Lattice parameter a, density of states near the Fermi level and density for a set of crystals with the Heusler structure that contain germanium

We calculated the lattice parameter a, density of states near the Fermi level and density of 11 crystals with the Heusler structure that contain germanium. The method was r2SCAN, and the program was the unnamed code.

<table>
<tr><th>crystal</th><th>a (Å)</th><th>DOS within 0.2 eV of the Fermi level (states/eV per atom)</th><th>density (g/cm³)</th></tr>
<tr><td>IrWGe2</td><td>6.155</td><td>0.552</td><td>14.849</td></tr>
<tr><td>PtWGe2</td><td>6.224</td><td>0.239</td><td>14.439</td></tr>
<tr><td>MnPd2Ge</td><td>6.186</td><td>0.419</td><td>9.550</td></tr>
<tr><td>ZnNi2Ge</td><td>5.736</td><td>0.443</td><td>8.988</td></tr>
<tr><td>LiPd2Ge</td><td>6.027</td><td>0.416</td><td>8.874</td></tr>
<tr><td>MnCo2Ge</td><td>5.686</td><td>0.317</td><td>8.870</td></tr>
<tr><td>Ac2ZnGe</td><td>7.796</td><td>0.766</td><td>8.301</td></tr>
<tr><td>LiCo2Ge</td><td>5.540</td><td>0.406</td><td>7.713</td></tr>
<tr><td>ScRuGe2</td><td>6.323</td><td>0.498</td><td>7.655</td></tr>
<tr><td>LiIn2Ge</td><td>7.054</td><td>0.514</td><td>5.850</td></tr>
<tr><td>LiGa2Ge</td><td>6.560</td><td>0.569</td><td>5.153</td></tr>
</table>

- The density of states near the Fermi level is highest for Ac2ZnGe (0.766 states/eV per atom) and lowest for PtWGe2 (0.239 states/eV per atom).
- Crystals with a larger lattice parameter a mostly have a higher density of states near the Fermi level as well. There are exceptions.
- Compare PtWGe2 and ZnNi2Ge: lattice parameter a 6.224 Å and 5.736 Å, density of states near the Fermi level 0.239 states/eV per atom and 0.443 states/eV per atom. Here the crystal with the larger lattice parameter a has the lower density of states near the Fermi level, against the trend.
- Compare IrWGe2 with PtWGe2. Their lattice parameter a is close, 6.155 Å and 6.224 Å. But the density of states near the Fermi level is 0.552 states/eV per atom for IrWGe2 and 0.239 states/eV per atom for PtWGe2.